For 12 crystals of three elements, the volume per atom, density and formation energy listed here were calculated with PW91, using SIESTA. Mean atomic masses are taken from the formula rather than from the calculations.

```
crystal    structure  volume per atom (Å³)  density (g/cm³)  mean atomic mass (u)  formation energy (eV/atom)
Pb6Se5S         C2/m                 29.97             7.71                139.18                     -0.6392
BaSn2P2       I4/mmm                 28.91             5.02                 87.34                     -0.2901
SiGe5Sn2         R3m                 26.98             4.84                 78.58                      0.0694
Sr2Cd5Pt5      P-6m2                 21.43            11.06                142.72                     -0.5306
BaZn2P2       I4/mmm                 21.22             5.16                 66.01                     -0.7640
Sr3GaN3       P6_3/m                 19.58             4.54                 53.51                     -0.9233
ZrTiGe2       Pmn2_1                 17.85             6.61                 71.09                     -0.6696
GaBP2            R3m                 16.39             3.61                 35.62                     -0.1878
BaAu2O4       I4_1/a                 15.73             8.97                 85.04                     -1.1702
LiNbO3          C2/m                 12.48             3.93                 29.57                     -2.6340
RuWO4           Cmmm                 11.10             8.70                 58.15                     -1.6172
ScAlO3           R32                 10.34             3.85                 23.99                     -3.3977
```

Across the table, the volume per atom is largest for Pb6Se5S (29.97 Å³) and smallest for ScAlO3 (10.34 Å³). Broadly, the mean atomic mass and the volume per atom move in the same direction: the higher the one, the larger the other, with some exceptions.

Against this tendency, BaAu2O4 has a higher mean atomic mass than BaZn2P2 (85.04 u against 66.01 u) but a smaller volume per atom (15.73 Å³ against 21.22 Å³). The 4 crystals that contain oxygen have a mean volume per atom of 12.41 Å³, the others one of 22.79 Å³.